# Point defects in crystals that contain ruthenium, maximum shift of a host atom, outward shift of the neighbours and defect formation energy

Calculated maximum shift of a host atom, outward shift of the neighbours and defect formation energy for 11 point defects in crystals that contain ruthenium (r2SCAN, VASP).

| crystal | crystal structure | defect | max. shift of a host atom (Å) | mean outward shift of neighbours (Å) | defect formation energy (eV) |
|---|---|---|---|---|---|
| LiRuBi2O6 | R3 | Bi vacancy (site 1 of 2), cell of 29 atoms | 0.719 | 0.24 | 4.76 |
| RuP2 | Pnnm | Ru-on-P antisite, cell of 24 atoms | 0.153 | 0.08 | 3.02 |
| Ni3PdRu4Si4 | Pm | Pd-on-Si antisite (next to 2 Ni, 2 Pd and 5 Ru), cell of 24 atoms | 0.278 | 0.07 | 2.83 |
| TaRu3 | Cu3Au type | Ru vacancy, cell of 31 atoms | 0.033 | −0.02 | 2.19 |
| Al4RhRu3 | Im-3m | Ru vacancy, cell of 31 atoms | 0.038 | 0.03 | 1.68 |
| NiRu | R-3m | Ru vacancy, cell of 31 atoms | 0.072 | −0.04 | 1.54 |
| Ir5Ru3 | Amm2 | Ru vacancy (site 1 of 3), cell of 31 atoms | 0.032 | −0.02 | 1.42 |
| RuTe2 | Pa-3 | Ru vacancy, cell of 23 atoms | 0.049 | 0.04 | 1.33 |
| Ir2RuSi6 | P-3m1 | Ru-on-Si antisite (next to 4 Ir), cell of 36 atoms | 0.087 | 0.04 | 0.96 |
| Ti2TaNbRu4 | R-3m | Nb-on-Ru antisite (next to 1 Nb, 3 Ta and 4 Ti), cell of 32 atoms | 0.053 | −0.01 | 0.00 |
| Al3Ru2 | I4/mmm | Al-on-Ru antisite, cell of 25 atoms | 0.129 | 0.04 | −0.18 |

In crystals whose outward shift of the neighbours is larger, the maximum shift of a host atom is mostly larger. The Ru vacancy in Al4RhRu3 goes against this: its outward shift of the neighbours is larger than that of the Ru vacancy in NiRu (0.03 Å against −0.04 Å), yet its maximum shift of a host atom of 0.038 Å is smaller than the 0.072 Å of the Ru vacancy in NiRu. Of all entries, the Bi vacancy in LiRuBi2O6 shows the largest outward shift of the neighbours (0.24 Å) and the Ru vacancy in NiRu the smallest (−0.04 Å).

The defect energies are for neutral defects, with atoms exchanged with the pure elements.